For this table I ran Quantum ESPRESSO with PBE+D3(BJ) on 10 crystals of two elements and took their elastic constant C12, elastic constant C11 and transverse speed of sound from the output.

| crystal | C12 (GPa) | C11 (GPa) | transverse speed of sound (km/s) |
|---|---|---|---|
| BaCl2 (fluorite) | 20.5 | 54.3 | 1.9 |
| SrCl2 (fluorite) | 19.4 | 71.9 | 2.1 |
| InAs (zinc blende) | 43.4 | 75.8 | 2.1 |
| InP (zinc blende) | 52.0 | 91.8 | 2.6 |
| CaCl2 (fluorite) | 16.8 | 94.7 | 2.4 |
| ZnO (wurtzite) | 117.9 | 191.8 | 2.6 |
| InN (wurtzite) | 101.8 | 205.8 | 2.8 |
| LaS (rock salt) | 21.4 | 220.5 | 2.7 |
| LuS (rock salt) | 22.9 | 297.6 | 2.3 |
| AlN (wurtzite) | 136.6 | 385.0 | 6.1 |

The spread in transverse speed of sound is set by AlN, at 6.1 km/s, and BaCl2, at 1.9 km/s. As far as I can see, transverse speed of sound and elastic constant C11 tend to rise together here. Compare InP with LuS. The transverse speed of sound of InP is 2.6 km/s, that of LuS 2.3 km/s, but the elastic constant C11 of InP, 91.8 GPa, is lower than that of LuS, 297.6 GPa. I averaged the transverse speed of sound separately: 3.8 km/s for the 3 crystals that have the wurtzite structure, and 2.3 km/s for the rest.